The table lists the calculated elastic constant C11 and elastic constant C33 of 9 crystals that contain germanium. All values were obtained with r2SCAN in the unnamed code.

| crystal | structure | C11 (GPa) | C33 (GPa) |
|---|---|---|---|
| GeSn4Te5 | R-3m | 86 | 73 |
| Cu4GeTe5 | R-3m | 112 | 106 |
| ZnCu2GeS4 | I-42m | 114 | 113 |
| Ge3SeS2 | P-3m1 | 129 | 115 |
| ThOs2Ge2 | I4/mmm | 277 | 278 |
| Al2GeC | P6_3/mmc | 293 | 332 |
| TiWGe | I4mm | 310 | 381 |
| Ru4Si3Ge | R3 | 375 | 395 |
| TaWSi2Ge2 | P4mm | 332 | 434 |

Crystals with a higher elastic constant C33 tend to have a higher elastic constant C11. Compared with Ru4Si3Ge, TaWSi2Ge2 has a higher elastic constant C33 (434 GPa against 395 GPa) but an elastic constant C11 that is lower (332 GPa against 375 GPa). This pair runs against the tendency. The elastic constant C33 is highest for TaWSi2Ge2, at 434 GPa, and lowest for GeSn4Te5, at 73 GPa.